The maximum atomic spin moment and maximum gap near the Fermi level given here for 15 point defects in crystals that contain barium are calculated values, obtained with PBE in the unnamed code.

```json
[
  {"crystal": "BaSnP2O8", "crystal structure": "C2/m", "defect": "12.5% Si", "max. spin moment of an atom (μB)": 0.300, "max. gap near the Fermi level (eV)": 3.594},
  {"crystal": "BaBe3O4", "crystal structure": "P-62c", "defect": "F-doped, cell of 64 atoms", "max. spin moment of an atom (μB)": 0.030, "max. gap near the Fermi level (eV)": 3.538},
  {"crystal": "Ba2TaAlO6", "crystal structure": "P4/mmm", "defect": "Ta vacancy, cell of 39 atoms", "max. spin moment of an atom (μB)": 0.459, "max. gap near the Fermi level (eV)": 2.789},
  {"crystal": "Ba2BiSbCl2O4", "crystal structure": "Amm2", "defect": "Cl vacancy (21-fold site), cell of 29 atoms", "max. spin moment of an atom (μB)": 0.016, "max. gap near the Fermi level (eV)": 2.346},
  {"crystal": "BaSrCa2N2Cl2", "crystal structure": "R3m", "defect": "Se-doped, cell of 32 atoms", "max. spin moment of an atom (μB)": 0.267, "max. gap near the Fermi level (eV)": 1.872},
  {"crystal": "Ba2ZnMoO6", "crystal structure": "Fm-3m", "defect": "N-doped, cell of 40 atoms", "max. spin moment of an atom (μB)": 0.268, "max. gap near the Fermi level (eV)": 1.732},
  {"crystal": "Ba2HfTiO6", "crystal structure": "Amm2", "defect": "N-doped, cell of 40 atoms", "max. spin moment of an atom (μB)": 0.559, "max. gap near the Fermi level (eV)": 1.631},
  {"crystal": "Ba2CaMoO6", "crystal structure": "I4/m", "defect": "Mo vacancy, cell of 39 atoms", "max. spin moment of an atom (μB)": 0.888, "max. gap near the Fermi level (eV)": 1.563},
  {"crystal": "BaSr2Ti3O9", "crystal structure": "P-3m1", "defect": "V-doped, cell of 45 atoms", "max. spin moment of an atom (μB)": 0.548, "max. gap near the Fermi level (eV)": 1.461},
  {"crystal": "BaSrHf2O6", "crystal structure": "Cmmm", "defect": "12.5% Fe", "max. spin moment of an atom (μB)": 2.960, "max. gap near the Fermi level (eV)": 0.960},
  {"crystal": "KBa4Sb3O", "crystal structure": "I4/mcm", "defect": "Ba interstitial, cell of 37 atoms", "max. spin moment of an atom (μB)": 0.073, "max. gap near the Fermi level (eV)": 0.704},
  {"crystal": "BaTiO3", "crystal structure": "P6_3/mmc", "defect": "Fe-doped, cell of 30 atoms", "max. spin moment of an atom (μB)": 3.113, "max. gap near the Fermi level (eV)": 0.665},
  {"crystal": "Ba2CoH6O6", "crystal structure": "P2_1/c", "defect": "H vacancy (site 1 of 3), cell of 29 atoms", "max. spin moment of an atom (μB)": 2.450, "max. gap near the Fermi level (eV)": 0.381},
  {"crystal": "Ba3NaRu2O9", "crystal structure": "P6_3/mmc", "defect": "La-doped, cell of 30 atoms", "max. spin moment of an atom (μB)": 0.955, "max. gap near the Fermi level (eV)": 0.288},
  {"crystal": "Ba2Sr2RuMoO8", "crystal structure": "Amm2", "defect": "Ba vacancy (site 1 of 2), cell of 27 atoms", "max. spin moment of an atom (μB)": 0.655, "max. gap near the Fermi level (eV)": 0.265}
]
```

With 3.594 eV, the maximum gap near the Fermi level of BaSnP2O8 with 12.5% Si is the largest in the table. That of the Ba vacancy in Ba2Sr2RuMoO8, 0.265 eV, is the smallest. A larger maximum atomic spin moment is in general accompanied by a smaller maximum gap near the Fermi level. An exception is formed by the Ta vacancy in Ba2TaAlO6 and the Ba interstitial in KBa4Sb3O: the Ta vacancy in Ba2TaAlO6 has the larger maximum atomic spin moment (0.459 μB against 0.073 μB), yet its maximum gap near the Fermi level is larger (2.789 eV against 0.704 eV). Likewise, BaSrHf2O6 with 12.5% Fe is found to have a larger maximum atomic spin moment than the Ba vacancy in Ba2Sr2RuMoO8, 2.960 μB as opposed to 0.655 μB, while its maximum gap near the Fermi level is nevertheless larger, with 0.960 eV for BaSrHf2O6 with 12.5% Fe and 0.265 eV for the Ba vacancy in Ba2Sr2RuMoO8.